Calculated density, Poisson's ratio and shear modulus of crystals of space group Fm-3m

This entry collects density, Poisson's ratio and shear modulus for 11 crystals of space group Fm-3m. The values come from PBEsol calculations carried out in Quantum ESPRESSO.

```
crystal     density (g/cm³)  Poisson's ratio  shear modulus (GPa)
NbVIr6               19.022            0.229               230.52
TiTaRh6              12.552            0.257               161.00
Cu6AuPt              12.855            0.334                71.31
Sr6BiSbN2             5.377            0.175                40.81
YScF6                 2.833            0.320                35.45
Sr2FeH6               3.987            0.236                35.13
BaSr3                 3.139            0.267                 6.51
Cs2ScTlCl6            3.708            0.387                 5.41
Rb3W                  4.532            0.327                 3.69
K3Li                  0.946            0.346                 1.71
K3Ba                  1.592            0.355                 1.66
```

The Poisson's ratio and the shear modulus tend to move in opposite directions across the table. Cu6AuPt does not follow this pattern: its shear modulus is higher than that of Sr2FeH6 (71.31 GPa against 35.13 GPa), yet its Poisson's ratio is higher (0.334 against 0.236). Averaged over the 3 crystals that contain strontium, the Poisson's ratio is 0.226, compared with 0.319 for the others.